The following table summarizes calculated net spin moments per atom for 10 crystals that contain palladium. The calculations employed PBE as implemented in Quantum ESPRESSO. Prior to these calculations, all structures had been relaxed using PBEsol. The mean atomic mass listed in the table is derived from the composition rather than from the calculations.

```
crystal      structure  net moment per atom (μB)  mean atomic mass (u)
Co2Ni4PdPt        P2/m                     0.870                 81.77
Co7Pd2Sn3         P3m1                     0.790                 81.79
FePd6Pt         P4/mmm                     0.610                111.18
Fe3NiPdPt         P4mm                     1.681                 87.95
Mn3PdN           Pm-3m                     1.788                 57.05
Fe2Co3Pd3         P4mm                     1.482                 75.97
MnCoNiPd          Pmmm                     1.430                 69.75
NiPd3       Cu3Au type                     0.354                 94.49
Fe3Pd2Re3         Amm2                     0.522                117.38
CoNi2Pd           P2/m                     0.873                 70.68
```

Among the crystals considered, Mn3PdN has the largest net spin moment per atom (1.788 μB), while NiPd3 has the smallest (0.354 μB). The data indicate an inverse tendency: where the net spin moment per atom is larger, the mean atomic mass is mostly lower. This tendency is not without exceptions. Although Fe3NiPdPt has the larger net spin moment per atom (1.681 μB against 0.873 μB for CoNi2Pd), its mean atomic mass of 87.95 u is higher than that of CoNi2Pd, 70.68 u.

It should be borne in mind that such calculations do not indicate whether every crystal listed can be made. Some are known only on paper.